Gap between filled and empty levels and maximum atomic spin moment of point defects in crystals that contain sulfur

Here we compare 11 point defects in crystals that contain sulfur. For each, the table gives the gap between filled and empty levels and maximum atomic spin moment. These were calculated with r2SCAN+rVV10, using VASP. Before these calculations, all structures had been relaxed with r2SCAN.

| crystal | crystal structure | defect | gap between filled and empty levels (eV) | max. spin moment of an atom (μB) |
|---|---|---|---|---|
| ZnS | zinc blende | In-doped, cell of 32 atoms | 0.00 | 0.25 |
| SiS2 | I-42d | Au-doped, cell of 24 atoms | 0.00 | 0.13 |
| Cr2CdS4 | spinel | Sb-doped, cell of 28 atoms | 0.00 | 3.19 |
| K2MnS2 | Ibam | 25% As | 0.00 | 4.21 |
| CuCSN | R3m | 25% Co | 1.50 | 1.78 |
| AlPS4 | I-4 | 20% Ge | 0.00 | 0.09 |
| Mg2CdSe2S | Cmc2_1 | 8.33% As | 0.68 | 0.33 |
| Sn2SeS3 | Imm2 | N-doped, cell of 24 atoms | 0.89 | 0.60 |
| Ga2TeS2 | I4_1md | 25% As | 0.84 | 0.39 |
| RuGeS | Pmn2_1 | 25% Mn | 0.00 | 3.11 |
| MgS | P6_3mc | P-doped, cell of 48 atoms | 0.00 | 0.33 |

The range of the maximum atomic spin moment runs from 0.09 μB for AlPS4 with 20% Ge to 4.21 μB for K2MnS2 with 25% As. There is no clear tendency linking the maximum atomic spin moment to the gap between filled and empty levels here.